Calculated maximum zone-centre phonon frequency without LO shift and Fermi velocity for crystals that contain carbon

Below are maximum zone-centre phonon frequency without LO shift and Fermi velocity of 10 crystals that contain carbon. All values were calculated with RPBE using SIESTA 5.4.2.

```
crystal,structure,"max. phonon at Γ, no LO shift (cm⁻¹)",mean Fermi velocity (×10⁵ m/s)
HfNbC2,P4/mmm,602.51,6.984
TaSiC2,P-4m2,706.12,4.031
NbC,rock salt,512.41,7.938
TiWC,P3m1,663.89,2.132
MoSiC2,P-4m2,699.55,3.757
TiC,rock salt,496.06,5.743
TaC,rock salt,530.11,9.540
NbSiC2,P-4m2,679.70,3.344
TaNbC2,P4/mmm,588.74,8.456
MoC,WC type,589.74,5.448
```

Crystals with a higher maximum zone-centre phonon frequency without LO shift mostly have a lower Fermi velocity. TaSiC2 and TiWC go against this: TaSiC2 has the higher maximum zone-centre phonon frequency without LO shift (706.12 cm⁻¹ against 663.89 cm⁻¹), yet its Fermi velocity is higher, 4.031 ×10⁵ m/s against 2.132 ×10⁵ m/s. TaNbC2 is another exception. Its maximum zone-centre phonon frequency without LO shift is higher than that of TiC (588.74 cm⁻¹ against 496.06 cm⁻¹), yet its Fermi velocity is higher than that of TiC (8.456 ×10⁵ m/s against 5.743 ×10⁵ m/s).